**Computed density and volume per atom for crystals of space group R3m that contain selenium**

For 16 crystals of space group R3m that contain selenium, the table lists density and volume per atom. These are calculated values, obtained with r2SCAN in VASP. I worked out the mean atomic mass from each formula, so it isn't a product of the calculations.

```
crystal	mean atomic mass (u)	density (g/cm³)	volume per atom (Å³)
Hg5Te4Se	159.2	7.690	34.38
Hg5Se4S	135.1	7.744	28.97
AuSbTeSe	131.3	8.653	25.20
CdHg3Se4	128.8	7.249	29.49
Cd3Sn2Te4Se	116.4	6.748	28.64
AgSbTeSe	109.1	6.962	26.01
CdPbSeS	107.7	7.240	24.69
CuSbTeSe	98.0	6.110	26.63
Cd5Se4S	91.0	5.360	28.19
GaInSe2	85.6	5.696	24.96
ZnCdSeS	72.2	4.986	24.05
AlCuSe2	62.1	4.728	21.82
Zn7Se3S4	58.8	4.676	20.87
Mg8Se5S3	42.8	2.870	24.78
NaAlSeS	40.3	2.631	25.41
NaSeCN	32.0	2.470	21.51
```

The volume per atom is largest for Hg5Te4Se, at 34.38 Å³, and smallest for Zn7Se3S4, at 20.87 Å³. There is a general tendency for the volume per atom to be larger where the mean atomic mass is higher. AuSbTeSe has a higher mean atomic mass than Cd5Se4S (131.3 u against 91.0 u), but its volume per atom, 25.20 Å³, is smaller than that of Cd5Se4S, 28.19 Å³. The same happens with CdPbSeS and NaAlSeS. CdPbSeS has the higher mean atomic mass, at 107.7 u compared with 40.3 u, and yet its volume per atom is smaller, at 24.69 Å³ compared with 25.41 Å³ for NaAlSeS. Going down the group in the series CuSbTeSe 26.63 Å³, AgSbTeSe 26.01 Å³, AuSbTeSe 25.20 Å³, the volume per atom falls at every step. The calculations don't establish that all of these crystals can be made. Some are purely hypothetical.